**On the density and density of states near the Fermi level of elemental crystals**

The table below lists the density and density of states near the Fermi level of 9 elemental crystals. All values were calculated with RPBE+D3 in GPAW.

| crystal | density (g/cm³) | DOS within 0.2 eV of the Fermi level (states/eV per atom) |
|---|---|---|
| Au (fcc) | 17.77 | 0.293 |
| Au (bcc) | 17.63 | 0.296 |
| Bi (Pm-3m) | 10.07 | 0.566 |
| Lu (hcp) | 9.97 | 1.734 |
| Sb (P6/mmm) | 7.07 | 0.560 |
| Sn (P6/mmm) | 7.01 | 0.515 |
| Mg (hcp) | 1.72 | 0.435 |
| Na (hcp) | 1.00 | 0.480 |
| Li (hcp) | 0.57 | 0.489 |

At 17.77 g/cm³, the density of Au (fcc) is the highest in the table. At the other end stands Li, with 0.57 g/cm³. In these data, the density and the density of states near the Fermi level appear unrelated.